For each of 7 sheets that contain oxygen, the table shows the band gap, mean nearest-neighbour distance and layer spacing. These are calculated values (r2SCAN+rVV10, the unnamed code).

```
crystal       form  band gap (eV)  mean nearest-neighbour distance (Å)  layer spacing (Å)
LaBiI2O2  3 layers          0.805                                 2.72               9.20
NbI2O     3 layers          1.085                                 2.34               7.42
Tl2O      2 layers          1.053                                 2.52               6.43
ZnWO4     2 layers          3.700                                 1.84               6.22
MgMn2O8   3 layers          1.905                                 1.63               5.71
HgSO4     2 layers          2.406                                 1.60               4.76
CuSn3O4   3 layers          0.000                                 2.05               4.74
```

Crystals with a larger layer spacing tend to have a larger mean nearest-neighbour distance as well. Compare MgMn2O8 and CuSn3O4. The layer spacing is 5.71 Å for MgMn2O8 and 4.74 Å for CuSn3O4, so MgMn2O8 has the larger layer spacing. Still, its mean nearest-neighbour distance of 1.63 Å is smaller than the 2.05 Å of CuSn3O4.